Density of states near the Fermi level and surface energy of films with (010) faces

The density of states near the Fermi level and surface energy given below for 9 films with (010) faces come from calculations with LDA in SIESTA.

| crystal | crystal structure | film | DOS within 0.2 eV of the Fermi level (states/eV per atom) | surface energy (J/m²) |
|---|---|---|---|---|
| PdBiSb(010) | P-1 | 10.9 Å | 0.456 | 0.6 |
| KYAl8(010) | C2/m | 8.6 Å | 0.417 | 1.0 |
| Hf4CN(010) | Cmmm | 7.6 Å | 0.808 | 2.6 |
| Ir5Ru(010) | C2/m | 16.2 Å | 1.037 | 4.1 |
| Cu2AgSn(010) | P2_1/m | 4.3 Å | 0.520 | 1.3 |
| IrWO4(010) | Cmmm | 13.4 Å | 0.339 | 1.4 |
| TiAl2(010) | Cmmm | 6.0 Å | 0.424 | 1.9 |
| Nb2AsP(010) | Imm2 | 6.8 Å | 0.639 | 2.9 |
| NiPtSi2(010) | Pmc2_1 | 5.9 Å | 0.626 | 2.6 |

Of all the crystals listed, Ir5Ru(010) has the highest density of states near the Fermi level (1.037 states/eV per atom) and IrWO4(010) the lowest (0.339 states/eV per atom). As a rule, though not in every case, the crystals with a higher surface energy are also those with a higher density of states near the Fermi level. IrWO4(010) and PdBiSb(010) run against this tendency. Although the surface energy of IrWO4(010) is higher, 1.4 J/m² as against 0.6 J/m², its density of states near the Fermi level (0.339 states/eV per atom) is lower than that of PdBiSb(010) (0.456 states/eV per atom).